Films with (001) faces: surface energy and mean nearest-neighbour distance from calculation

We calculated the surface energy and mean nearest-neighbour distance of 19 films with (001) faces using PET-OMat-S as implemented in UPET 0.3.1. The table below collects the values.

| crystal | crystal structure | film | surface energy (J/m²) | mean nearest-neighbour distance (Å) |
|---|---|---|---|---|
| SrMoO4(001) | I4_1/a | 6.1 Å | 0.4 | 1.90 |
| KFeSe2(001) | C2/c | 5.2 Å | 0.4 | 2.54 |
| CaBi2(001) | Cmcm | 11.3 Å | 0.5 | 3.25 |
| PdSn4(001) | Ccce | 13.1 Å | 0.6 | 2.75 |
| Mg2AgSn2(001) | I4_1/amd | 5.2 Å | 0.6 | 2.85 |
| In2Ni3Bi2(001) | C2/m | 5.1 Å | 0.6 | 2.58 |
| Hf2TiCN2(001) | I4/mmm | 6.9 Å | 0.8 | 2.19 |
| CoNiSi2(001) | P2_1 | 8.9 Å | 1.2 | 2.31 |
| ZrO2(001) | P2_1/c | 10.4 Å | 1.2 | 2.01 |
| NbPS(001) | Immm | 11.9 Å | 1.4 | 2.48 |
| CoIrSi2(001) | P2_1 | 13.9 Å | 1.4 | 2.36 |
| Cu(001) | fcc | 7.1 Å | 1.6 | 2.53 |
| CoSi(001) | P2_13 | 4.4 Å | 1.9 | 2.29 |
| WP(001) | Pnma | 9.3 Å | 2.0 | 2.45 |
| V(001) | bcc | 8.9 Å | 2.4 | 2.54 |
| Sc2AlN3(001) | Immm | 18.3 Å | 2.5 | 2.11 |
| Fe(001) | bcc | 18.5 Å | 2.7 | 2.45 |
| Fe3Co2(001) | I4/mmm | 14.1 Å | 2.7 | 2.44 |
| WMo(001) | Imma | 8.9 Å | 3.0 | 2.66 |

Among these crystals, CaBi2(001) had the largest mean nearest-neighbour distance, at 3.25 Å, and SrMoO4(001) the smallest, at 1.90 Å. No clear link between the surface energy and the mean nearest-neighbour distance emerged from these values.